## Formation energy, minimum optical phonon frequency, volume per atom and shear modulus of crystals of four elements

Calculations with SevenNet-l3i5, run in SevenNet 0.13.0, provide the formation energy, minimum optical phonon frequency, volume per atom and shear modulus of the 17 crystals of four elements listed below.

\begin{tabular}{lrrrr}
\hline
crystal & formation energy (eV/atom) & min. optical phonon at Γ (cm⁻¹) & volume per atom (Å³) & shear modulus (GPa) \\
\hline
SrMg2CO (P3m1) & -0.743 & 127.06 & 15.995 & 35.98 \\
CoNiSiGe (Pmn2\_1) & -0.400 & 126.56 & 12.623 & 46.08 \\
CrMoSiC (R3m) & -0.159 & 108.56 & 12.019 & 45.41 \\
Lu2TaNbO8 (C2) & -3.199 & 97.67 & 12.062 & 64.93 \\
TiCoAuMo (P4mm) & -0.137 & 95.31 & 15.051 & 35.20 \\
Ni3Pd2RuSi3 (Amm2) & -0.629 & 94.18 & 12.612 & 54.60 \\
Y2SiGeO7 (Cm) & -2.906 & 91.53 & 13.979 & 50.79 \\
ScZnInO4 (R3m) & -2.177 & 78.64 & 13.092 & 50.38 \\
SrCaZr2O6 (Pmm2) & -3.165 & 77.47 & 14.865 & 47.36 \\
Sc2SiSnO7 (Cm) & -2.758 & 70.75 & 13.312 & 48.11 \\
PtIr3SiGe3 (Pm) & -0.452 & 60.06 & 15.829 & 37.65 \\
Ga7SbAs2P4 (Cm) & -0.341 & 56.81 & 22.700 & 33.79 \\
ZrTiSn2O6 (R3m) & -2.328 & 54.73 & 14.151 & 31.52 \\
In6Sb3As2P (P31m) & -0.160 & 41.70 & 32.482 & 16.85 \\
KLaRu2O6 (P4/mmm) & -1.681 & 40.98 & 12.660 & 58.60 \\
Ni2CuAgSn4 (P2/m) & -0.121 & 37.21 & 19.444 & 21.55 \\
Fe4Co2NiPt (Cmmm) & -0.110 & -154.65 & 11.887 & 50.74 \\
\hline
\end{tabular}

A higher shear modulus is usually accompanied by a smaller volume per atom in this table. Not every crystal fits. Y2SiGeO7 has a higher shear modulus than CrMoSiC (50.79 GPa against 45.41 GPa), but a larger volume per atom (13.979 Å³ against 12.019 Å³). The same irregularity appears in the comparison of SrMg2CO with ZrTiSn2O6, where SrMg2CO combines the higher shear modulus (35.98 GPa, against 31.52 GPa) with a volume per atom that is larger (15.995 Å³, against 14.151 Å³). The negative entries among the phonon frequencies represent imaginary modes, and a structure that has them is not stable in the form for which they were computed.